## Values of maximum gap near the Fermi level and maximum atomic spin moment in a set of point defects in crystals that contain selenium

For 7 point defects in crystals that contain selenium, the maximum gap near the Fermi level and maximum atomic spin moment were calculated with HSE03 using VASP, and the results are collected below. Crystal structures were taken from earlier PBE relaxations.

| crystal | crystal structure | defect | max. gap near the Fermi level (eV) | max. spin moment of an atom (μB) |
|---|---|---|---|---|
| RuSe2 | Pnnm | 6.25% I | 0.7 | 0.292 |
| GeSe | – | Sb-doped, sheet, cell of 32 atoms | 1.3 | 0.273 |
| ZnCdSe2 | Pmc2_1 | Cd vacancy, cell of 31 atoms | 1.4 | 0.228 |
| LiPSe2 | Cc | As-doped, +2.4% biaxial strain in the (100) plane, cell of 32 atoms | 0.6 | 0.228 |
| Ga4In2SeS5 | – | Cd-doped, sheet, cell of 36 atoms | 1.4 | 0.183 |
| Hf3Se2S4 | – | Br-doped, sheet, cell of 27 atoms | 1.3 | 0.118 |
| SnSe2 | – | 8.33% Bi, sheet | 0.8 | 0.078 |

SnSe2 with 8.33% Bi sits at the bottom of the maximum atomic spin moment range with 0.078 μB, and RuSe2 with 6.25% I at the top with 0.292 μB. The table shows no clear relation between maximum atomic spin moment and maximum gap near the Fermi level.